# Surface energy, band gap, ionisation energy and electron affinity for films that contain mercury

The following surface energy, band gap, ionisation energy and electron affinity of 7 films that contain mercury come from calculations I ran in VASP with PBEsol.

```
crystal            crystal structure   film  surface energy (J/m²)  band gap (eV)  ionisation energy (eV)  electron affinity (eV)
CdHgTeS(11-20)                   R3m  8.7 Å                  0.172           0.92                   5.375                    4.46
MgZn2Hg2Te5(100)               I-4m2  8.9 Å                  0.252           1.02                   5.056                    4.03
KHgS(001)                       C2/m  7.1 Å                  0.174           1.15                   3.089                    1.94
CdHgS2(100)                   Pna2_1  3.6 Å                  0.239           1.42                   5.537                    4.11
MgHgO2(11-20)                   P3m1  5.1 Å                  0.706           1.58                   5.809                    4.23
Zn2CdHgS4(010)                    Cm  9.9 Å                  0.300           1.59                   5.864                    4.27
Mg3HgTe2S2(11-20)               P3m1  6.5 Å                  0.328           2.05                   5.524                    3.48
```

Where the band gap is larger, the surface energy tends to be higher too. The tendency does not hold for KHgS(001) and MgZn2Hg2Te5(100). Although KHgS(001) has the larger band gap, 1.15 eV compared with 1.02 eV, its surface energy of 0.174 J/m² is lower than the 0.252 J/m² of MgZn2Hg2Te5(100). Of all entries, Mg3HgTe2S2(11-20) shows the largest band gap (2.05 eV) and CdHgTeS(11-20) the smallest (0.92 eV).